For 14 crystals of three elements, we calculated the mean nearest-neighbour distance and density with PW91, using SIESTA 5.4.2. The results are collected in the table that follows.

| crystal | mean nearest-neighbour distance (Å) | density (g/cm³) |
|---|---|---|
| GaAlSb2 (P3m1) | 2.698 | 4.655 |
| Zr4Si5Ge3 (Cm) | 2.625 | 5.673 |
| Zr2Si3Ge (Amm2) | 2.612 | 5.389 |
| Sc3SnB (Pm-3m) | 2.518 | 4.365 |
| Ta3Si5Ge8 (Pmm2) | 2.460 | 5.741 |
| BaCu2O2 (I4/mmm) | 2.373 | 6.956 |
| Ni4Si3Ge (Pm) | 2.313 | 6.394 |
| Y2Sc3N5 (I4/mmm) | 2.257 | 4.914 |
| NbMoN2 (P-6m2) | 2.193 | 8.551 |
| Ti2CN (P4/mmm) | 2.148 | 5.099 |
| Mg6ZnO7 (R-3m) | 2.136 | 3.910 |
| AuAsO2 (R-3m) | 2.110 | 8.436 |
| VInO4 (Cmmm) | 1.927 | 5.416 |
| TiSi2O6 (C222) | 1.658 | 2.310 |

Among these crystals, no consistent link between the density and the mean nearest-neighbour distance stands out. No crystal here exceeds GaAlSb2 in mean nearest-neighbour distance, which reaches 2.698 Å, and none falls below TiSi2O6, at 1.658 Å. The crystals Zr2Si3Ge and VInO4 have nearly the same density, 5.389 g/cm³ and 5.416 g/cm³, yet their mean nearest-neighbour distance differs clearly: 2.612 Å against 1.927 Å.